### Computed shear modulus and Debye temperature in a set of crystals that contain zinc

Calculations with MACE-MPA-0 in MACE 0.3.16 gave the shear modulus and Debye temperature of 15 crystals that contain zinc, which are collected in the table.

| crystal | shear modulus (GPa) | elastic Debye temperature (K) |
|---|---|---|
| MgZnO2 (P4/mmm) | 87.17 | 638.7 |
| Zn4SiGe3N8 (P1) | 97.40 | 612.7 |
| LiZnP (half-Heusler) | 44.22 | 460.3 |
| MgZn3F8 (Immm) | 41.16 | 450.4 |
| ZnCuSn2O6 (R3) | 48.10 | 400.1 |
| NbZn2 (cubic Laves) | 71.20 | 396.5 |
| Zn3WN4 (Pmc2_1) | 38.48 | 333.3 |
| Zn2HgO3 (R-3m) | 31.46 | 281.0 |
| Zn8TeSe3S4 (P3m1) | 25.90 | 277.4 |
| ZnCdNiO3 (Imm2) | 21.82 | 274.7 |
| Eu3Zn6As5P (P31m) | 31.38 | 263.5 |
| Zn3PbSe4 (Pm-3m) | 31.33 | 255.0 |
| Zn4TeSe2S (Pm) | 22.66 | 246.0 |
| MgZnCd2S3O (Pm) | 16.78 | 243.7 |
| CaZn10Cd (P6/mmm) | 18.19 | 217.5 |

The highest Debye temperature in the table is that of MgZnO2, at 638.7 K, and the lowest is that of CaZn10Cd, at 217.5 K. A higher Debye temperature mostly goes together with a higher shear modulus in this table.

Compared with NbZn2, LiZnP has a higher Debye temperature, 460.3 K against 396.5 K. Its shear modulus, however, is lower: 44.22 GPa against 71.20 GPa. The tendency is broken by Zn8TeSe3S4 and Eu3Zn6As5P as well. The Debye temperature is higher for Zn8TeSe3S4 (277.4 K) than for Eu3Zn6As5P (263.5 K), while the shear modulus of Zn8TeSe3S4 (25.90 GPa) is lower than the shear modulus of Eu3Zn6As5P (31.38 GPa). Of the crystals listed, 3 contain cadmium. Their mean Debye temperature is 245.3 K, while that of the others is 384.6 K.